Below are the estimated Vickers hardness and longitudinal speed of sound of 9 crystals that contain nitrogen. They come from PET-OMat-S calculations in UPET 0.3.1. The column for mean atomic mass is derived from the formula rather than calculated.

```
crystal              estimated Vickers hardness (GPa)  longitudinal speed of sound (km/s)  mean atomic mass (u)
Al4PN3 (P3m1)                                   12.04                               9.141                  22.6
Si3Ge3N8 (R3)                                   18.41                               9.082                  29.6
GaAlN2 (Pmn2_1)                                 17.80                               8.533                  31.2
AlGa2PN2 (P3m1)                                 10.08                               6.847                  37.6
InSiCN (P3m1)                                   16.06                               7.401                  42.2
AlGa2AsN2 (Imm2)                                 9.85                               6.274                  44.9
Ga2InN3 (I-4m2)                                 12.65                               6.427                  49.4
AlGaIn10N12 (I-42m)                              9.19                               5.684                  58.9
Ga3InAs2N2 (Fmm2)                                6.28                               4.978                  62.7
```

The longitudinal speed of sound is highest for Al4PN3, at 9.141 km/s, and lowest for Ga3InAs2N2, at 4.978 km/s. Mean atomic mass and longitudinal speed of sound mostly run in opposite directions. A higher mean atomic mass usually comes with a lower longitudinal speed of sound. An exception is InSiCN. Its mean atomic mass of 42.2 u is higher than the 37.6 u of AlGa2PN2. Its longitudinal speed of sound of 7.401 km/s is higher than the 6.847 km/s of AlGa2PN2. The mean longitudinal speed of sound is 6.457 km/s among the 6 crystals that contain gallium and 8.541 km/s among the remaining ones.